Maximum zone-centre phonon frequency without LO shift and Poisson's ratio of crystals that contain oxygen

Here are maximum zone-centre phonon frequency without LO shift and Poisson's ratio for 10 crystals that contain oxygen. Every value was calculated with PBEsol, using VASP.

```
crystal           structure  max. phonon at Γ, no LO shift (cm⁻¹)  Poisson's ratio
WMoO6                P4/mmm                                 937.4             0.28
NaScTi2O6             Fm-3m                                 926.6             0.29
LaLuO3                P-3m1                                 544.1             0.38
CdCo3O4               Pm-3m                                 563.7             0.45
Si2GeSnO8                P1                                1134.7            -0.06
Zr3HfO8               P-4m2                                 651.5             0.33
Ba2HfTiO6            P4/mmm                                 759.7             0.24
MoPbO3     cubic perovskite                                 582.8             0.38
MnGa2O4              spinel                                 666.6             0.34
CaSb2O6               P-31m                                 647.7             0.28
```

By and large, the maximum zone-centre phonon frequency without LO shift is lower for crystals whose Poisson's ratio is higher. MnGa2O4 goes against this: its Poisson's ratio is higher than that of CaSb2O6 (0.34 against 0.28), yet its maximum zone-centre phonon frequency without LO shift is higher, 666.6 cm⁻¹ against 647.7 cm⁻¹. For Si2GeSnO8 the Poisson's ratio is -0.06, the lowest in the set, whereas CdCo3O4 reaches 0.45, the highest. As with any calculation of this kind, it is not clear from these results whether all of these crystals can be made. Some have never been made.